Point defects in crystals that contain germanium: distance to the site's neighbours and change in volume per atom

Given below are distance to the site's neighbours and change in volume per atom of 16 point defects in crystals that contain germanium, as calculated with PET-OMat-S using UPET.

| crystal | crystal structure | defect | mean distance to neighbours (Å) | change in volume (%) |
|---|---|---|---|---|
| Si5GeN8 | Pm | B-doped, cell of 28 atoms | 1.6174 | -2.4 |
| Si7GeC6 | Cm | 14.3% Al | 2.0495 | 2.3 |
| Si4GeC3 | P-43m | 25% P | 2.0941 | 0.1 |
| Ge3N4 | I-43d | Bi-doped, cell of 28 atoms | 2.1949 | 4.7 |
| Si2GeSn | R3m | B-doped, cell of 28 atoms | 2.2381 | -3.1 |
| RuGeS | Pmn2_1 | 12.5% Mn | 2.3861 | -0.7 |
| Si2Ge | Cm | As-doped, cell of 24 atoms | 2.4714 | 0.1 |
| GeCS4 | I-4 | Sb-doped, cell of 30 atoms | 2.4983 | 2.3 |
| Si5Ge7 | P3m1 | As-doped, cell of 36 atoms | 2.5286 | 0.7 |
| Si7Ge3 | R3m | Sb-doped, cell of 30 atoms | 2.6104 | 1.7 |
| Pt2SiGe | Pmc2_1 | Cu-doped, cell of 32 atoms | 2.7008 | -0.5 |
| WGe2 | I4/mmm | Mn-doped, cell of 27 atoms | 2.7086 | -0.8 |
| Ge | Ia-3 | 12.5% Sb | 2.7466 | 8.2 |
| Pt3Ge2 | Cmcm | 8.33% Bi | 2.7671 | 2.6 |
| Mg2Ge | antifluorite | Al-doped, cell of 24 atoms | 2.7865 | 1.6 |
| ScAgGe | P-62m | Ga-doped, cell of 27 atoms | 2.8071 | 0.1 |

The largest distance to the site's neighbours is found for Ga-doped ScAgGe (2.8071 Å), the smallest for B-doped Si5GeN8 (1.6174 Å). In this table, the change in volume per atom does not follow the distance to the site's neighbours in any clear way. A close match in distance to the site's neighbours is found for Ge with 12.5% Sb and Al-doped Mg2Ge, at 2.7466 Å and 2.7865 Å. In change in volume per atom they are clearly apart, at 8.2 % and 1.6 %.